## Volume per atom, formation energy and density across crystals that contain antimony

Values for volume per atom, formation energy and density of 10 crystals that contain antimony come from PBEsol calculations run in VASP 6.6.1.

| crystal | volume per atom (Å³) | formation energy (eV/atom) | density (g/cm³) |
|---|---|---|---|
| Li2NbSbSe6 (R-3) | 21.847 | -0.5145 | 5.339 |
| Sc2GaPt8Sb (R3m) | 17.363 | -0.5929 | 14.681 |
| SiSnSb2 (P4/mmm) | 23.424 | 0.2502 | 6.918 |
| MgSn2Sb2 (R-3m) | 27.699 | -0.1247 | 6.058 |
| Hf2AgSb3 (P-4m2) | 22.051 | -0.3858 | 10.419 |
| Ga5InSb2As4 (Pm) | 25.528 | -0.1927 | 5.457 |
| GeSb2Te3Se (Imm2) | 30.064 | -0.0362 | 6.138 |
| Ga5SbAs4 (R3m) | 23.846 | -0.2522 | 5.362 |
| GaIn3Sb2AsP (Pmm2) | 29.095 | -0.1121 | 5.448 |
| AlGaInSb3 (Cc) | 30.682 | -0.0963 | 5.203 |

The largest volume per atom belongs to AlGaInSb3 (30.682 Å³) and the smallest to Sc2GaPt8Sb (17.363 Å³). The formation energy and the volume per atom tend to move together: higher formation energy, larger volume per atom. One exception is SiSnSb2. Its formation energy is higher than that of MgSn2Sb2 (0.2502 eV/atom vs -0.1247 eV/atom), but its volume per atom is smaller (23.424 Å³ vs 27.699 Å³). Mean volume per atom: 28.435 Å³ for the 3 crystals that contain indium, 23.756 Å³ for the others.